So far I have finished 16 crystals that contain manganese. The table shows their formation energy and density of states near the Fermi level, all calculated with PBEsol in VASP 6.6.1.

| crystal | structure | formation energy (eV/atom) | DOS within 0.2 eV of the Fermi level (states/eV per atom) |
|---|---|---|---|
| Mn2Ni4AuPd | Pmmm | -0.067 | 0.86 |
| MnZnTe2 | R-3m | -0.067 | 0.51 |
| MnNi2Pt | Pmm2 | -0.080 | 1.09 |
| NbMnO4 | I-4m2 | -2.274 | 0.23 |
| MnNiPd2O4 | P2/m | -1.012 | 0.45 |
| MnGa2Ru | P4/mmm | -0.205 | 0.57 |
| Mn2PBr | P3m1 | 0.035 | 0.62 |
| MnWSeS | P3m1 | -0.126 | 0.74 |
| Mn2CdSi | P4/mmm | -0.039 | 0.57 |
| La2MnSiO6 | P4/mmm | -2.862 | 0.21 |
| MnPdTe2Se2 | P2/m | -0.309 | 0.56 |
| MnCrInCu | P4mm | 0.395 | 0.72 |
| CaMnSn | P4/nmm | -0.230 | 0.78 |
| MnCrSeS | P3m1 | -0.380 | 0.46 |
| Mn4CdP4S | I4/mmm | 0.013 | 0.64 |
| MnAlAu2 | Heusler | -0.241 | 0.40 |

Among these results, La2MnSiO6 has the lowest formation energy (-2.862 eV/atom) and MnCrInCu the highest formation energy (0.395 eV/atom). As far as I can see, the density of states near the Fermi level tends to follow the formation energy: where the formation energy is higher, the density of states near the Fermi level is usually higher too. The trend does not hold for Mn2CdSi and CaMnSn. Although the formation energy of Mn2CdSi is higher (-0.039 eV/atom compared with -0.230 eV/atom), its density of states near the Fermi level of 0.57 states/eV per atom is lower than the 0.78 states/eV per atom of CaMnSn. The mean formation energy differs between the two groups, at -2.049 eV/atom for the 3 crystals that contain oxygen and -0.100 eV/atom for all others.